Calculations with the unnamed plane-wave code at the PBE+D3(BJ) level furnish the elastic constant C11, volume per atom and effective electron mass of the 7 crystals of space group P3m1 collected in the following table.

<table>
<tr><th>crystal</th><th>C11 (GPa)</th><th>volume per atom (Å³)</th><th>electron mass (mₑ)</th></tr>
<tr><td>Mg2BrCl3</td><td>69</td><td>23.2</td><td>0.4</td></tr>
<tr><td>Ga3InSeS3</td><td>94</td><td>23.4</td><td>0.2</td></tr>
<tr><td>GaIn3Se4</td><td>68</td><td>28.0</td><td>0.1</td></tr>
<tr><td>In8Se5S3</td><td>67</td><td>28.1</td><td>0.1</td></tr>
<tr><td>Hf2SeS3</td><td>137</td><td>22.3</td><td>0.5</td></tr>
<tr><td>ScInSe3</td><td>62</td><td>27.3</td><td>0.7</td></tr>
<tr><td>W2Mo2TeSe6S</td><td>192</td><td>20.0</td><td>0.7</td></tr>
</table>

Of the crystals in the table, W2Mo2TeSe6S has the highest elastic constant C11, at 192 GPa, and ScInSe3 the lowest, at 62 GPa. Taken as a whole, the table shows the volume per atom decreasing as the elastic constant C11 increases, albeit not in every case. The tendency does not hold for Ga3InSeS3 and Mg2BrCl3. Although the elastic constant C11 of Ga3InSeS3 is higher (94 GPa as against 69 GPa), its volume per atom of 23.4 Å³ is larger than the 23.2 Å³ of Mg2BrCl3.